The following table covers 15 crystals that contain tin. It shows their calculated minimum optical phonon frequency and volume per atom, obtained with SevenNet-0+D3(BJ) in SevenNet 0.13.0.

| crystal | structure | min. optical phonon at Γ (cm⁻¹) | volume per atom (Å³) |
|---|---|---|---|
| TiSnO4 | Cmmm | 56.93 | 11.46 |
| SnSiO4 | F-43m | -119.65 | 22.69 |
| Ca2HfSnO6 | P4/mmm | -126.59 | 13.41 |
| ZnSnO2 | I4mm | 124.69 | 16.03 |
| KLaSn2O6 | P4/mmm | 34.16 | 13.57 |
| Sn3Se5S | P3m1 | 17.38 | 24.32 |
| LiSn2BiO6 | P4/mmm | -253.00 | 13.24 |
| BaSr2MgSn2O8 | P-3m1 | -140.36 | 15.51 |
| Cd4SiSnO8 | F-43m | 58.91 | 13.06 |
| Mg4ZnSnO6 | P-3m1 | -80.53 | 10.39 |
| Hf2SiSnO8 | Cmm2 | 95.88 | 11.27 |
| ZnSnN2 | P2_1/c | 72.21 | 14.29 |
| MgSnN2 | R3m | 130.52 | 14.13 |
| KLaSn2O6 | Amm2 | 32.28 | 13.58 |
| Al4SiSnO10 | Amm2 | 135.24 | 10.21 |

The volume per atom and the minimum optical phonon frequency show no clear relation in this table. The highest minimum optical phonon frequency in this set belongs to Al4SiSnO10, and the lowest minimum optical phonon frequency belongs to LiSn2BiO6. Their values are 135.24 cm⁻¹ and -253.00 cm⁻¹.

A negative value in this phonon table is not a real frequency. It is an imaginary one, and its presence tells us the structure is not stable in this form.